Computed electron affinity and minimum direct gap of films with (11-20) faces that contain sulfur

The values of electron affinity and minimum direct gap in the table come from LDA calculations in CP2K 2026.2 on 11 films with (11-20) faces that contain sulfur. The crystal structures stem from an earlier PBEsol relaxation.

| crystal | crystal structure | film | electron affinity (eV) | minimum direct gap (eV) |
|---|---|---|---|---|
| InAgS2(11-20) | P3m1 | 8.2 Å | 5.00 | 0.785 |
| PbS(11-20) | NiAs type | 8.1 Å | 3.90 | 0.991 |
| Al2CS(11-20) | R3m | 6.9 Å | 3.85 | 1.070 |
| Pb5Te2S3(11-20) | R-3m | 8.6 Å | 3.92 | 1.072 |
| Cd5TeS4(11-20) | R3m | 8.4 Å | 4.43 | 1.358 |
| Zn3Hg2SeS4(11-20) | – | 8 Å, Se at the surface | 4.37 | 1.453 |
| Zn3Hg2S5(11-20) | R3m | 7.8 Å | 4.50 | 1.460 |
| Zn2TeS(11-20) | P3m1 | 8.1 Å | 3.60 | 1.965 |
| Zn2SeS(11-20) | R3m | 5.8 Å | 3.79 | 2.146 |
| ZnS(11-20) | P6_3mc | 7.6 Å | 3.62 | 2.588 |
| Zn5Te3S2(11-20) | R3m | 4.1 Å | 3.06 | 2.683 |

- InAgS2(11-20) shows the largest electron affinity in the table (5.00 eV), while Zn5Te3S2(11-20) shows the smallest (3.06 eV).
- Crystals with a larger minimum direct gap mostly have a smaller electron affinity.
- Zn3Hg2S5(11-20) and PbS(11-20) run against this tendency: Zn3Hg2S5(11-20) has the larger minimum direct gap of the two (1.460 eV against 0.991 eV), yet its electron affinity, 4.50 eV, is larger than that of PbS(11-20), 3.90 eV.